Crystals of space group Immm compared by lattice parameter c, Fermi velocity and lattice parameter b

Using Quantum ESPRESSO 7.5 with PBE, we obtained the lattice parameter c, Fermi velocity and lattice parameter b of 13 crystals of space group Immm, listed in the table below.

| crystal | c (Å) | mean Fermi velocity (×10⁵ m/s) | b (Å) |
|---|---|---|---|
| MnFeCo2 | 8.05 | 3.03 | 4.073 |
| Mn2Pt | 8.18 | 3.07 | 3.878 |
| Ti2SiGe | 7.58 | 3.29 | 4.453 |
| VNi2 | 7.61 | 3.35 | 3.564 |
| Pt2Ir | 8.33 | 3.56 | 3.914 |
| AlW3 | 8.84 | 3.97 | 4.447 |
| Zr2SiGe | 7.66 | 4.19 | 4.989 |
| VPt2 | 8.42 | 4.50 | 3.822 |
| TiTaSi2 | 7.52 | 5.43 | 4.553 |
| IrRu2 | 8.12 | 5.64 | 3.828 |
| Cu2Pt | 7.97 | 6.28 | 3.661 |
| Ta2SiGe | 7.64 | 6.63 | 4.777 |
| Al2Ni | 7.98 | 7.79 | 3.217 |

The lattice parameter b and the Fermi velocity show no clear relation in this table. With lattice parameters b of 3.878 Å and 3.828 Å, Mn2Pt and IrRu2 are close in lattice parameter b. Their Fermi velocities differ clearly, at 3.07 ×10⁵ m/s and 5.64 ×10⁵ m/s. No crystal in the table exceeds the Fermi velocity of Al2Ni, and none falls below that of MnFeCo2.